Minimum direct gaps for a set of crystals that contain oxygen

This table holds the minimum direct gaps that I calculated for 11 crystals that contain oxygen. The calculations were done with HSE06@PBE in GPAW 26.7.0. The crystal structures were relaxed beforehand with PBE. The column with the mean atomic mass comes from the formulas, not from the calculations.

```
crystal	structure	mean atomic mass (u)	minimum direct gap (eV)
Na2TeO	P31m	47.4	1.8
Ca4BiAsO	I4mm	65.7	2.1
Mg3HgO4	Cmmm	42.2	2.5
Ta3SbO10	Pm	58.9	3.2
LaLuMgO4	I4mm	57.5	4.9
Na2CO3	P6_3/mmc	17.7	5.0
Li2NbPO6	R3	23.4	5.2
YGaO3	R-3c	41.3	5.3
Li6ZnO4	P4_2/nmc	15.5	5.3
LaYAl2O6	Imm2	37.8	6.1
Mg2HfSiO6	R3	35.1	6.7
```

Of all the crystals, Mg2HfSiO6 has the largest minimum direct gap, at 6.7 eV, and Na2TeO has the smallest, at 1.8 eV. On the whole, a higher mean atomic mass goes with a smaller minimum direct gap in this table. An exception is LaYAl2O6: its mean atomic mass (37.8 u) is higher than that of Na2CO3 (17.7 u), yet its minimum direct gap (6.1 eV) is larger than that of Na2CO3 (5.0 eV).